Crystals of space group P-31m: elastic constant C13 and birefringence

The calculations used PBEsol in VASP and cover 13 crystals of space group P-31m. For each, the table gives the elastic constant C13 and birefringence.

| crystal | C13 (GPa) | birefringence, extraordinary less ordinary index |
|---|---|---|
| SrBi2O6 | 48 | −0.3333 |
| BaSb2O6 | 51 | −0.1455 |
| CaSb2O6 | 56 | −0.1900 |
| SrAs2O6 | 58 | −0.1808 |
| Nb2PbO6 | 58 | −0.2137 |
| CaTa2O6 | 59 | −0.3749 |
| Ta2PbO6 | 59 | −0.1568 |
| PbSb2O6 | 60 | −0.0427 |
| PbAs2O6 | 67 | −0.0023 |
| GaSiO3 | 70 | 0.0747 |
| CdAs2O6 | 75 | −0.1611 |
| In2MoO6 | 143 | 0.1679 |
| Al2MoO6 | 162 | 0.3614 |

On the whole, the elastic constant C13 and the birefringence rise together, with a higher elastic constant C13 mostly matching a higher birefringence. CaTa2O6 and BaSb2O6 run against this tendency. CaTa2O6 has the higher elastic constant C13 of the two (59 GPa against 51 GPa), yet its birefringence is lower (-0.3749 against -0.1455). The comparison of CdAs2O6 with PbSb2O6 also departs from the tendency. The elastic constant C13 is 75 GPa for CdAs2O6 and 60 GPa for PbSb2O6, so it is higher for CdAs2O6. The birefringence of CdAs2O6, -0.1611, is nonetheless lower than the -0.0427 obtained for PbSb2O6. Across the table, the birefringence spans from -0.3749 for CaTa2O6 up to 0.3614 for Al2MoO6.